## Minimum direct gaps of crystals that contain selenium

r2SCAN calculations in the unnamed plane-wave code give the minimum direct gaps of the 11 crystals that contain selenium listed here. The crystal structures come from an earlier relaxation with r2SCAN+D3(BJ). The mean atomic mass follows directly from each formula. Calculations of this kind do not show whether all these crystals can be made. Some exist only on paper.

\begin{tabular}{lrr}
\hline
crystal & minimum direct gap (eV) & mean atomic mass (u) \\
\hline
TiSnSe2S2 (P3m1) & 0.497 & 65 \\
GeSn2Se5S (Cm) & 0.788 & 82 \\
In8TeSe6S (Cm) & 0.834 & 97 \\
Zr3TiSe8 (Pmm2) & 0.856 & 79 \\
GeSnSe2S2 (P3m1) & 0.952 & 69 \\
H2Se6C7 (P-1) & 1.117 & 37 \\
W2Mo3Se7S3 (Cm) & 1.619 & 87 \\
HfSnSe2S2 (P3m1) & 1.643 & 87 \\
MoSeS (R3m) & 1.674 & 69 \\
WSeS (R3m) & 1.834 & 98 \\
Bi2SeO5 (Aem2) & 3.395 & 72 \\
\hline
\end{tabular}

The largest minimum direct gap in the table belongs to Bi2SeO5, 3.395 eV, the smallest to TiSnSe2S2, 0.497 eV. The minimum direct gap does not follow the mean atomic mass in any clear way here.